### Crystals of space group Fmmm: net spin moment per atom and density of states near the Fermi level

Calculations with r2SCAN in VASP 6.6.1 provided the net spin moment per atom and density of states near the Fermi level for the 6 crystals of space group Fmmm in the following table. Geometries come from an earlier relaxation with PBE. Mean atomic masses were obtained from the formulas, not from the calculations.

```
crystal	net moment per atom (μB)	mean atomic mass (u)	DOS within 0.2 eV of the Fermi level (states/eV per atom)
Fe2Co	2.43	56.9	0.4
MnSnBi	1.15	127.5	0.6
MnFe2Co2	2.39	56.9	0.7
FeMo2	0.77	82.6	0.6
MnFe3Co2Ni2	2.24	57.2	0.7
Fe2Pd	2.09	72.7	0.8
```

Among these crystals, the largest net spin moment per atom belongs to Fe2Co, at 2.43 μB, and the smallest to FeMo2, at 0.77 μB. Where the mean atomic mass is higher, the net spin moment per atom is in most cases smaller.

One case against the tendency: MnSnBi, with a higher mean atomic mass than FeMo2 (127.5 u against 82.6 u), has a net spin moment per atom of 1.15 μB, which is larger than the 0.77 μB of FeMo2. Split by whether they contain cobalt, the crystals give mean values of net spin moment per atom of 2.35 μB for the 3 that do and 1.34 μB for those that do not.